Calculations with PBEsol in the unnamed code provide the electron mean free path at 300 K, electron–phonon coupling constant and Drude plasma energy of the 6 crystals of space group Fm-3m compiled below. The mean atomic mass requires no calculation, since it is fixed by the chemical formula.

```
crystal  mean atomic mass (u)  electron mean free path at 300 K (nm)  electron–phonon coupling λ  Drude plasma energy (eV)
Ta3Nb                     159                                   3.38                        1.01                       9.0
Ta3Mo                     160                                   5.71                        0.62                       8.5
TiW3                      150                                  10.29                        0.34                       7.6
Ta3Ru                     161                                  12.97                        0.25                       5.9
W3Mo                      162                                  14.92                        0.31                       7.6
VW3                       151                                  22.52                        0.19                       7.2
```

With 9.0 eV, Ta3Nb shows the highest Drude plasma energy of the crystals listed, whereas Ta3Ru shows the lowest Drude plasma energy, 5.9 eV. For the majority of entries, a larger electron–phonon coupling constant is accompanied by a higher Drude plasma energy. Comparing Ta3Ru with VW3 gives a counterexample. The electron–phonon coupling constant of Ta3Ru (0.25) exceeds that of VW3 (0.19), while the Drude plasma energy of Ta3Ru (5.9 eV) is lower than that of VW3 (7.2 eV).